For 17 crystals of space group P4mm that contain silicon, the density, volume per atom and density of states near the Fermi level were calculated with PBE using VASP 6.6.1, and the results are collected in the following table. As for the mean atomic mass, it follows from the formula rather than from the calculations. It is usual for PBE to give volumes slightly above measured values, so that densities come out slightly too low.

| crystal | mean atomic mass (u) | density (g/cm³) | volume per atom (Å³) | DOS within 0.2 eV of the Fermi level (states/eV per atom) |
|---|---|---|---|---|
| PtIr3Si4 | 110.5 | 12.9 | 14.3 | 0.55 |
| W2Si3Ge | 87.4 | 10.3 | 14.1 | 0.12 |
| Ta2Si3Ge | 86.5 | 9.4 | 15.2 | 0.28 |
| TaNi2Si | 81.6 | 10.5 | 12.9 | 0.74 |
| Pd3PtSi4 | 78.3 | 8.9 | 14.6 | 0.22 |
| SrNbRu2Si2 | 73.1 | 6.0 | 20.1 | 0.80 |
| SrZrRu2Si2 | 72.9 | 5.8 | 20.7 | 0.79 |
| WMoSi3Ge | 72.8 | 8.6 | 14.1 | 0.13 |
| SrZrPd4Si4 | 71.7 | 6.8 | 17.5 | 0.53 |
| SrTiRu2Si2 | 65.6 | 5.4 | 20.3 | 0.68 |
| NiRuSiGe | 65.1 | 8.4 | 12.9 | 0.36 |
| Zr2V2SiGe | 64.2 | 6.4 | 16.7 | 0.49 |
| VSi2BiS2 | 63.4 | 5.9 | 17.8 | 0.50 |
| CoPd3Si4 | 61.3 | 7.5 | 13.7 | 0.24 |
| Ni3PtSi4 | 60.4 | 8.0 | 12.6 | 0.30 |
| SrZrCu4Si4 | 54.5 | 5.7 | 16.0 | 0.29 |
| SrMn2Si2 | 50.7 | 3.7 | 22.9 | 0.57 |

With 22.9 Å³, SrMn2Si2 shows the largest volume per atom of the set, whereas Ni3PtSi4, at 12.6 Å³, shows the smallest volume per atom. In most cases, a crystal with a higher density has a smaller volume per atom.

An exception to the tendency is found in PtIr3Si4 and Ni3PtSi4, where the density is higher for PtIr3Si4 (12.9 g/cm³ versus 8.0 g/cm³) while the volume per atom of PtIr3Si4 is larger (14.3 Å³ versus 12.6 Å³). Density equals mean atomic mass over volume per atom. For PtIr3Si4, the mean atomic mass is 110.5 u, compared with 60.4 u for Ni3PtSi4, and this difference outweighs the larger volume per atom, so PtIr3Si4 is denser. Taken on their own, the 6 crystals that contain strontium give a mean volume per atom of 19.6 Å³, against 14.4 Å³ for the rest.